## Computed formation energy, volume per atom and band gap of crystals of space group P-42_1m

For 7 crystals of space group P-42_1m, the formation energy, volume per atom and band gap were computed at the PBE level with VASP 6.6.1. The values are given in the table. The mean atomic mass in the table was obtained directly from the formula and not from the calculations.

| crystal | mean atomic mass (u) | formation energy (eV/atom) | volume per atom (Å³) | band gap (eV) |
|---|---|---|---|---|
| SnSiO4 | 35.1 | −2.018 | 10.20 | 1.732 |
| Ta2VO6 | 56.5 | −2.651 | 11.72 | 0.000 |
| MgZnF4 | 27.6 | −2.922 | 11.76 | 4.640 |
| Hf4CN | 123.3 | −0.971 | 15.93 | 0.000 |
| MnCu2SnSe2S2 | 65.4 | −0.366 | 22.38 | 0.000 |
| AgInTe2 | 119.5 | −0.137 | 29.86 | 0.000 |
| WSe3 | 105.2 | −0.019 | 43.16 | 0.568 |

Among these crystals, the volume per atom was largest for WSe3, with 43.16 Å³, and smallest for SnSiO4, with 10.20 Å³. Crystals with a higher formation energy mostly showed a larger volume per atom as well. The comparison of SnSiO4 with MgZnF4 ran counter to this: a formation energy of −2.018 eV/atom against −2.922 eV/atom came with a volume per atom of 10.20 Å³ against 11.76 Å³, so the volume per atom of SnSiO4 was smaller.